# Band gaps of crystals that contain phosphorus: calculated values

The following table covers 15 crystals that contain phosphorus. The band gaps given there were calculated in SIESTA with vdW-DF2. For the structures themselves, I relied on an earlier relaxation with PBEsol. I should add that the mean atomic mass comes from the formula, not from the calculations.

| crystal | structure | mean atomic mass (u) | band gap (eV) |
|---|---|---|---|
| In2SbP | P-4m2 | 96 | 0.00 |
| GaIn3Sb2P2 | Fmm2 | 90 | 0.00 |
| AlInSn4P2 | P-6m2 | 85 | 0.00 |
| WP2 | C2/m | 82 | 0.00 |
| InP | zinc blende | 73 | 0.70 |
| Al2In2As3P | Fmm2 | 67 | 1.02 |
| AlInAsP | Pmm2 | 62 | 1.25 |
| GaInP2 | I-42d | 62 | 1.22 |
| Al2In2AsP3 | Fmm2 | 56 | 1.60 |
| AlInP2 | P-4m2 | 51 | 1.78 |
| GaP | wurtzite | 50 | 1.45 |
| GaP | zinc blende | 50 | 1.73 |
| Al2Ga2InP5 | R3m | 46 | 1.24 |
| LaFe4P12 | Im-3 | 43 | 0.00 |
| AlP | zinc blende | 29 | 1.92 |

Down the group, the band gap becomes smaller at each step, as the series AlP 1.92 eV, GaP (zinc blende) 1.73 eV, InP 0.70 eV shows. The mean atomic mass and the band gap tend to move in opposite directions: crystals with a higher mean atomic mass mostly show a smaller band gap. For AlInAsP and LaFe4P12 the tendency is reversed. The mean atomic mass is 62 u for AlInAsP and 43 u for LaFe4P12, while the band gap is 1.25 eV and 0.00 eV, so that the band gap of AlInAsP is larger despite its higher mean atomic mass.